Work function and density of states near the Fermi level of films with (111) faces: calculated values

Calculations were carried out with VASP 6.6.1 at the RPBE level for 11 films with (111) faces. The work function and density of states near the Fermi level obtained are listed below. The crystal structures had been relaxed beforehand with PBEsol.

\begin{tabular}{lrrrr}
\hline
crystal & crystal structure & film & work function (eV) & DOS within 0.2 eV of the Fermi level (states/eV per atom) \\
\hline
CuAu3(111) & Cu3Au type & 9.2 Å & 4.80 & 0.24 \\
Li3As(111) & Cu3Au type & 9.1 Å & 3.63 & 0.40 \\
CoAu(111) & – & 8 Å, Au at the surface & 4.74 & 0.41 \\
Co(111) & – & 8 Å, Co at the surface & 4.85 & 0.75 \\
CoPd(111) & – & 8 Å, Pd at the surface & 4.82 & 0.85 \\
AlPt3(111) & Cu3Au type & 6.7 Å & 5.00 & 0.91 \\
NbCd3(111) & Cu3Au type & 12.2 Å & 3.90 & 1.06 \\
Ir(111) & fcc & 11.1 Å & 5.36 & 1.11 \\
AgPt3(111) & Cu3Au type & 4.5 Å & 5.10 & 1.24 \\
FeCo(111) & – & 8 Å, Fe at the surface & 4.95 & 1.24 \\
Pd(111) & fcc & 4.5 Å & 5.04 & 2.37 \\
\hline
\end{tabular}

Crystals with a higher density of states near the Fermi level tend to have a larger work function as well. A departure from this tendency is seen for NbCd3(111) and Co(111). Although the density of states near the Fermi level of NbCd3(111) (1.06 states/eV per atom) is higher than that of Co(111) (0.75 states/eV per atom), its work function is smaller, at 3.90 eV against 4.85 eV.

An exception is likewise recorded for Pd(111) relative to Ir(111). The higher density of states near the Fermi level belongs to Pd(111), at 2.37 states/eV per atom against 1.11 states/eV per atom, yet a work function of 5.04 eV is obtained for Pd(111), which is smaller than the 5.36 eV of Ir(111). The highest density of states near the Fermi level in the table is found for Pd(111) (2.37 states/eV per atom), and the lowest for CuAu3(111) (0.24 states/eV per atom).